## Table of volume per atom and formation energy for crystals that contain aluminium

For 14 crystals that contain aluminium, the volume per atom and formation energy listed here were obtained from calculations with PBEsol, carried out in the unnamed code.

| crystal | volume per atom (Å³) | formation energy (eV/atom) |
|---|---|---|
| AlInSn4N2 (P-6m2) | 19.328 | 0.25 |
| AlGa2In3Sb4P2 (C2) | 28.393 | −0.13 |
| AlGa2Cd3Bi3Te3 (Cc) | 32.952 | −0.14 |
| Al2GaInBP5 (R3m) | 19.527 | −0.24 |
| TaNbAl6 (P4/mmm) | 15.619 | −0.38 |
| Al2Ga4P3N3 (Pm) | 15.196 | −0.45 |
| Al2In3N5 (R3m) | 13.431 | −0.46 |
| Sc2AlBP4 (Cm) | 18.681 | −0.50 |
| TiAlCo2 (P4/mmm) | 11.956 | −0.57 |
| Nb6AlSiC4 (P-6m2) | 12.966 | −0.63 |
| Al6AsN5 (Cm) | 12.037 | −1.06 |
| Sc4AlInN6 (C2/m) | 10.939 | −1.50 |
| La2TiAlS6 (P4/mmm) | 19.956 | −1.57 |
| AlBiO3 (R3c) | 11.011 | −2.16 |

As a rule, the formation energy and the volume per atom rise together in this table, although individual crystals may depart from this. The tendency does not hold for Al2In3N5 and La2TiAlS6. With a formation energy of −0.46 eV/atom, Al2In3N5 lies above La2TiAlS6 at −1.57 eV/atom, yet the volume per atom of Al2In3N5 is smaller, with 13.431 Å³ against 19.956 Å³. At the upper end of the range in formation energy stands AlInSn4N2, with 0.25 eV/atom. At the lower end stands AlBiO3, with −2.16 eV/atom. The 4 crystals that contain gallium have a mean formation energy of −0.24 eV/atom, while the remaining crystals have a mean of −0.86 eV/atom.